### Calculated transverse speed of sound and shear modulus for crystals of space group Pmm2

The table lists 12 crystals of space group Pmm2 with their transverse speed of sound and shear modulus. All values were calculated with SevenNet-0 in SevenNet.

```
crystal	transverse speed of sound (km/s)	shear modulus (GPa)
WMo3C4	3.65	137
LiMn2InO4	3.09	52
Sc7GaN8	3.72	50
VWSiN	2.30	48
MnFe2Ni2Pt3	1.78	43
CaTi2PbO6	2.63	37
Mg3Cd3SeS5	2.51	28
Cu2AgAu	1.47	26
GaIn3As4	1.92	19
AlGaBiSb	1.56	14
PdPtTeSe	1.15	11
CsTiSeO	1.49	9
```

Crystals with a higher transverse speed of sound tend to have a higher shear modulus as well. The rule is not strict. Compare CaTi2PbO6 and VWSiN. CaTi2PbO6 has the higher transverse speed of sound, 2.63 km/s against 2.30 km/s. But its shear modulus, 37 GPa, is lower than the 48 GPa of VWSiN. The same happens with Mg3Cd3SeS5 and MnFe2Ni2Pt3. Of the two, Mg3Cd3SeS5 has the higher transverse speed of sound: 2.51 km/s as against 1.78 km/s. But the shear modulus of Mg3Cd3SeS5 is lower than that of MnFe2Ni2Pt3, at 28 GPa as against 43 GPa. Compare WMo3C4 and Sc7GaN8. The transverse speed of sound is nearly equal, 3.65 km/s against 3.72 km/s, but the shear modulus is not: 137 GPa for WMo3C4, 50 GPa for Sc7GaN8.